Volume per atom and effective electron mass across crystals that contain silicon

Calculated volume per atom and effective electron mass for 12 crystals that contain silicon. Method: rSCAN. Code: VASP.

\begin{tabular}{lrrr}
\hline
crystal & structure & volume per atom (Å³) & electron mass (mₑ) \\
\hline
SiSn & zinc blende & 27.4 & 0.1 \\
MgSiP2 & I-42d & 20.7 & 0.3 \\
HfPtSi & half-Heusler & 18.6 & 1.1 \\
SnSiO4 & P2\_1 & 17.8 & 0.6 \\
Ti4PdPt3Si3Sn & R3m & 17.5 & 0.8 \\
HgSiPN & P3m1 & 17.3 & 0.1 \\
HfNiSi & half-Heusler & 15.8 & 0.6 \\
KAlSiO4 & P31c & 14.3 & 0.5 \\
Zr3Si5C8 & P-4 & 12.4 & 0.5 \\
Mg2In2CdSiO8 & Cm & 11.9 & 0.3 \\
Ti3Si5C8 & P-4 & 11.3 & 0.7 \\
MgSiN2 & R3m & 10.7 & 0.3 \\
\hline
\end{tabular}

Volume per atom and effective electron mass do not follow each other here in any clear way. Ti4PdPt3Si3Sn and HgSiPN barely differ in volume per atom (17.5 Å³, 17.3 Å³). In effective electron mass they are well apart (0.8 mₑ, 0.1 mₑ).